Calculated isotopically pure lattice thermal conductivity at 300 K and mean nearest-neighbour distance for crystals that contain oxygen

Below are 14 crystals that contain oxygen, each with its isotopically pure lattice thermal conductivity at 300 K and mean nearest-neighbour distance as calculated with PET-OMat-S in UPET.

| crystal | structure | lattice thermal conductivity at 300 K, single isotopes (W/(m K)) | mean nearest-neighbour distance (Å) |
|---|---|---|---|
| Ba2MgTeO6 | Fm-3m | 5.45 | 2.174 |
| Mg2ZnCdO4 | P3m1 | 21.11 | 2.015 |
| CO2 | P4_12_12 | 40.15 | 1.380 |
| ScGaIn2O6 | P-6m2 | 10.15 | 2.059 |
| HfO2 | Pca2_1 | 8.20 | 2.070 |
| YCuO2 | P6_3/mmc | 17.10 | 1.946 |
| LiGaO2 | I4_1/amd | 7.82 | 1.990 |
| LiGeBO4 | I-4 | 17.99 | 1.603 |
| ZrHf3O8 | P2/m | 12.61 | 2.098 |
| SrCa3O4 | Pm-3m | 8.37 | 2.473 |
| AlInCdO4 | R3m | 9.25 | 2.017 |
| SnO2 | rutile | 36.32 | 2.091 |
| KLaO2 | R-3m | 4.11 | 2.576 |
| YBi2ClO4 | P4/mmm | 5.24 | 2.415 |

Crystals with a larger mean nearest-neighbour distance mostly have a lower isotopically pure lattice thermal conductivity at 300 K. LiGaO2 and ZrHf3O8 are one counterexample. The mean nearest-neighbour distance of ZrHf3O8 (2.098 Å) is larger than that of LiGaO2 (1.990 Å), but the isotopically pure lattice thermal conductivity at 300 K of ZrHf3O8 (12.61 W/(m K)) is higher than that of LiGaO2 (7.82 W/(m K)). The isotopically pure lattice thermal conductivity at 300 K ranges from 4.11 W/(m K) for KLaO2 up to 40.15 W/(m K) for CO2.